### Computed ionisation energy, minimum direct gap and electron affinity of films with (001) faces

The table below lists ionisation energy, minimum direct gap and electron affinity for 9 films with (001) faces, all calculated with PBEsol in Quantum ESPRESSO. The geometries come from an earlier relaxation with PBE.

| crystal | crystal structure | film | ionisation energy (eV) | minimum direct gap (eV) | electron affinity (eV) |
|---|---|---|---|---|---|
| ZrGeO4(001) | – | 11 Å, O at the surface | 7.541 | 3.638 | 3.944 |
| SiO2(001) | P4_12_12 | 8.9 Å | 8.164 | 3.553 | 4.636 |
| ZrHfO4(001) | P2_1/c | 10.8 Å | 6.554 | 3.528 | 3.026 |
| ZrO2(001) | I4_1/amd | 13.5 Å | 5.978 | 3.191 | 2.922 |
| ScTaO4(001) | P2/c | 7.7 Å | 6.519 | 2.989 | 3.530 |
| KNaTe(001) | Pnma | 18.8 Å | 3.592 | 1.800 | 1.792 |
| Ge(001) | diamond | 14.4 Å, H-capped | 4.581 | 0.470 | 4.111 |
| SnSe(001) | rock salt | 12.0 Å | 4.231 | 0.448 | 3.783 |
| TiS2(001) | Fd-3m | 9.8 Å | 5.956 | 0.147 | 5.809 |

- There is a clear tendency in the table for a higher ionisation energy to come with a larger minimum direct gap.
- The tendency does not hold for TiS2(001) and KNaTe(001). The ionisation energy is 5.956 eV for TiS2(001) and 3.592 eV for KNaTe(001), while the minimum direct gap is 0.147 eV and 1.800 eV respectively, so the minimum direct gap of TiS2(001) is smaller.
- ZrO2(001) and TiS2(001) have nearly the same ionisation energy (5.978 eV and 5.956 eV), but clearly different minimum direct gaps: 3.191 eV against 0.147 eV.